**Table of effective electron mass, band gap and formation energy, crystals of space group Pm**

Calculation setup: LDA, code GPAW. The table gives effective electron mass, band gap and formation energy for 15 crystals of space group Pm.

| crystal | electron mass (mₑ) | band gap (eV) | formation energy (eV/atom) |
|---|---|---|---|
| Sr4ICl7 | 0.56 | 4.06 | −2.66 |
| Hf2GeSnO8 | 0.47 | 2.81 | −2.82 |
| RbKH4N2 | 0.39 | 2.12 | −0.52 |
| BaSrTe2O6 | 1.46 | 1.91 | −2.24 |
| Zr2SiN4 | 0.94 | 1.86 | −1.43 |
| Cs4GeSnPb2I12 | 0.49 | 1.84 | −1.29 |
| ZnBe2CdO4 | 0.33 | 1.56 | −2.10 |
| TiSi8SnC10 | 0.45 | 1.29 | −0.07 |
| Mg3Zn2Cd3Se8 | 0.11 | 1.16 | −0.82 |
| Mg3Cd4HgSe8 | 0.09 | 0.74 | −0.76 |
| Zn5Hg3S8 | 0.11 | 0.71 | −0.65 |
| Al3Ga2In3As8 | 0.05 | 0.59 | −0.32 |
| Zn8Cd2Te5Se4S | 0.08 | 0.43 | −0.50 |
| Al2In2SbAs3 | 0.04 | 0.36 | −0.26 |
| HfPtSe2S2 | 0.49 | 0.31 | −0.93 |

Effective electron mass ranges from 0.04 mₑ for Al2In2SbAs3 to 1.46 mₑ for BaSrTe2O6. Formation energy and effective electron mass run against each other here: a higher formation energy mostly comes with a smaller effective electron mass.

TiSi8SnC10 and Mg3Cd4HgSe8 do not fit the tendency. The formation energy of TiSi8SnC10 is higher (−0.07 eV/atom against −0.76 eV/atom), while its effective electron mass is larger (0.45 mₑ against 0.09 mₑ). 3 of the crystals contain oxygen. Their mean effective electron mass is 0.75 mₑ, compared with 0.32 mₑ for the rest. With LDA, band gaps are usually smaller than the measured values.